## Band gap, ionisation energy and electron affinity of films with (010) faces

For 17 films with (010) faces, the table gives band gap, ionisation energy and electron affinity. The values come from PBE calculations that I run in GPAW 26.7.0. Before these calculations, PBEsol serves to relax the crystal structures.

| crystal | crystal structure | film | band gap (eV) | ionisation energy (eV) | electron affinity (eV) |
|---|---|---|---|---|---|
| CsCNO(010) | Pnma | 9.6 Å | 4.36 | 5.5 | 1.14 |
| LiC(010) | Immm | 9.6 Å | 3.11 | 6.0 | 2.91 |
| In4SbAsP2(010) | Cm | 4.3 Å | 1.65 | 5.0 | 3.37 |
| Al2In3As2P3(010) | Cm | 4.1 Å | 1.88 | 5.4 | 3.49 |
| Al3SbAsP(010) | Cm | 4.1 Å | 1.84 | 5.4 | 3.55 |
| Si2GeSnC2(010) | Cm | 3.4 Å | 1.30 | 4.9 | 3.59 |
| GeSnTe2(010) | Cm | 4.3 Å | 0.69 | 4.3 | 3.65 |
| BiSbSe3(010) | Cc | 11.2 Å | 0.89 | 4.7 | 3.76 |
| Si2CSO(010) | Cc | 12.3 Å | 2.01 | 5.8 | 3.83 |
| Ta2O5(010) | Cmmm | 6.5 Å | 1.74 | 5.6 | 3.84 |
| Si4Ge3SnC2(010) | Cm | 3.6 Å | 0.86 | 4.8 | 3.90 |
| MgSiP2(010) | Pna2_1 | 12.1 Å | 1.69 | 5.6 | 3.93 |
| GaAlAs2(010) | Cm | 8.0 Å | 1.09 | 5.1 | 3.97 |
| SiGeN2O(010) | Cc | 5.6 Å | 2.10 | 6.3 | 4.24 |
| ZnCd2SeS2(010) | Imm2 | 18.2 Å | 1.40 | 5.8 | 4.35 |
| GaInAsP(010) | Pm | 6.1 Å | 0.64 | 5.1 | 4.48 |
| AlGaInP3(010) | Cm | 5.9 Å | 0.57 | 5.5 | 4.89 |

The ionisation energy is highest for SiGeN2O(010), at 6.3 eV, and lowest for GeSnTe2(010), at 4.3 eV. On the whole, the ionisation energy rises with the band gap: where the band gap is larger, the ionisation energy tends to be higher too. Si2GeSnC2(010) and AlGaInP3(010) go against this: Si2GeSnC2(010) has the larger band gap (1.30 eV against 0.57 eV), yet its ionisation energy is lower, 4.9 eV against 5.5 eV. Another exception comes from Al2In3As2P3(010) and ZnCd2SeS2(010). The band gap of Al2In3As2P3(010) is larger, at 1.88 eV compared with 1.40 eV for ZnCd2SeS2(010), but Al2In3As2P3(010) still shows an ionisation energy of 5.4 eV, which is lower than the 5.8 eV of ZnCd2SeS2(010). The mean ionisation energy is 4.7 eV among the crystals that contain tin (there are 3) and 5.5 eV among the others.